The table lists the band gaps of 7 crystals of space group Pmm2, as calculated at the PBE+D3(BJ) level with GPAW 26.7.0. Structural relaxation had been performed with PBEsol before the calculations reported here. The column for the mean atomic mass is given by the formula and does not depend on the calculations.

```
crystal        mean atomic mass (u)  band gap (eV)
Al4SbAs2P                        51          0.940
GaIn3P4                          67          0.825
Al2Ga2SbAs3                      67          0.467
Al2GaInSb2As2                    79          0.268
GaInSbP                          84          0.000
Ga5Cd3                           86          0.000
In2Cu3Ag3                        93          0.000
```

For the 3 entries that contain phosphorus, the band gap averages 0.588 eV. The remaining entries average 0.184 eV. The mean atomic mass and the band gap are found to change in opposite directions in most cases.

The possibility of making all of these crystals is not shown by these calculations, and some of the crystals exist only on paper.